**Crystals of four elements: longitudinal speed of sound, elastic constant C13 and maximum zone-centre phonon frequency without LO shift**

The table below lists the longitudinal speed of sound, elastic constant C13 and maximum zone-centre phonon frequency without LO shift of 6 crystals of four elements. All values were calculated with PET-OMat-S+D3(BJ) in UPET.

```
crystal       structure  longitudinal speed of sound (km/s)  C13 (GPa)  max. phonon at Γ, no LO shift (cm⁻¹)
Y2Ni2SiTe           R3m                                 5.2         73                                285.85
BaNb2P2O11         R-3m                                 6.1         41                               1135.89
MgZn2SeS2          P3m1                                 5.0         41                                361.23
Ga4InSbAs4          R3m                                 4.3         31                                260.95
Ga2In3Sb2As3        R3m                                 3.9         30                                247.20
MgZn2Cd2Te5         R3m                                 3.4         29                                278.50
```

The maximum zone-centre phonon frequency without LO shift ranged from 247.20 cm⁻¹ for Ga2In3Sb2As3 to 1135.89 cm⁻¹ for BaNb2P2O11. I found that a higher longitudinal speed of sound usually went together with a higher maximum zone-centre phonon frequency without LO shift. This did not hold for Y2Ni2SiTe and MgZn2SeS2. The longitudinal speed of sound of Y2Ni2SiTe was higher, 5.2 km/s against 5.0 km/s, yet its maximum zone-centre phonon frequency without LO shift was lower, 285.85 cm⁻¹ against 361.23 cm⁻¹.